## Calculated maximum gap near the Fermi level and distance to the site's neighbours of point defects in crystals that contain tellurium

The table lists maximum gap near the Fermi level and distance to the site's neighbours for 17 point defects in crystals that contain tellurium, calculated with r2SCAN in VASP.

| crystal | crystal structure | defect | max. gap near the Fermi level (eV) | mean distance to neighbours (Å) |
|---|---|---|---|---|
| Sr4Te3S | Pm-3m | K-doped, cell of 32 atoms | 2.4 | 3.348 |
| MgCdHgTe3 | P3m1 | Na-doped, cell of 24 atoms | 0.7 | 2.950 |
| GePbTeS | R3m | 14.3% As | 0.7 | 2.569 |
| MgHg3Te4 | I-42m | Cd-doped, cell of 32 atoms | 0.4 | 2.840 |
| AgInTe2 | P-4m2 | Ga-doped, cell of 32 atoms | 0.2 | 2.667 |
| ZnCdTe2 | R3m | 25% Al | 1.2 | 2.712 |
| Li2Cu2TeSe | P4mm | As-doped, cell of 24 atoms | 1.2 | 2.613 |
| Ge4Sn3Te6Se | Cm | Ga-doped, cell of 42 atoms | 0.4 | 3.073 |
| Pb2TeSe | Pm | Au-doped, cell of 24 atoms | 0.5 | 2.976 |
| CdHgTeS | Pmm2 | Sb-doped, cell of 32 atoms | 0.6 | 2.823 |
| CdTe | P3_121 | Cl-doped, cell of 24 atoms | 0.5 | 2.917 |
| SiTe2 | – | Sn-doped, sheet, cell of 24 atoms | 1.5 | 2.767 |
| BiSb3Te5Se | – | Mg-doped, sheet, cell of 20 atoms | 0.9 | 2.994 |
| MoTeS | – | Sb-doped, sheet, cell of 36 atoms | 0.9 | 2.771 |
| HgTe | zinc blende | Sb-doped, cell of 32 atoms | 0.3 | 2.999 |
| LiGaTe2 | I-42d | Al-doped, cell of 40 atoms | 2.1 | 2.628 |
| BiSb3Te2Se4 | – | Br-doped, sheet, cell of 20 atoms | 0.6 | 3.240 |

A plot of distance to the site's neighbours against maximum gap near the Fermi level for these crystals would show scatter rather than a trend. The maximum gap near the Fermi level ranges from 0.2 eV for Ga-doped AgInTe2 to 2.4 eV for K-doped Sr4Te3S.